Table of ionisation energy, minimum direct gap and electron affinity for films that contain cadmium

This table holds 7 films that contain cadmium. Each row gives the ionisation energy, minimum direct gap and electron affinity, calculated with PBE+D3(BJ) in VASP. All structures are first relaxed with PBE. Only then do we compute the values.

| crystal | crystal structure | film | ionisation energy (eV) | minimum direct gap (eV) | electron affinity (eV) |
|---|---|---|---|---|---|
| CdSe(110) | zinc blende | 13.2 Å | 5.71 | 1.1 | 4.6 |
| CdS(10-10) | wurtzite | 7.3 Å | 5.96 | 1.6 | 4.3 |
| CdAs(001) | Pbca | 12.2 Å | 4.48 | 0.5 | 4.1 |
| CdZnS2(11-20) | R3m | 8.0 Å | 6.05 | 2.0 | 4.1 |
| CdTe(110) | zinc blende | 11.7 Å | 5.27 | 1.3 | 4.0 |
| MgCdSe2(11-20) | P3m1 | 8.6 Å | 6.07 | 2.1 | 4.0 |
| CdSb(001) | Pbca | 13.1 Å | 4.43 | 0.5 | 4.0 |

As a rule, a higher ionisation energy comes with a larger minimum direct gap. The rule is a tendency, not a law. CdTe(110) has an ionisation energy of 5.27 eV and a minimum direct gap of 1.3 eV. CdSe(110) has a higher ionisation energy, 5.71 eV. Its minimum direct gap, 1.1 eV, is nonetheless smaller. This pair goes against the trend.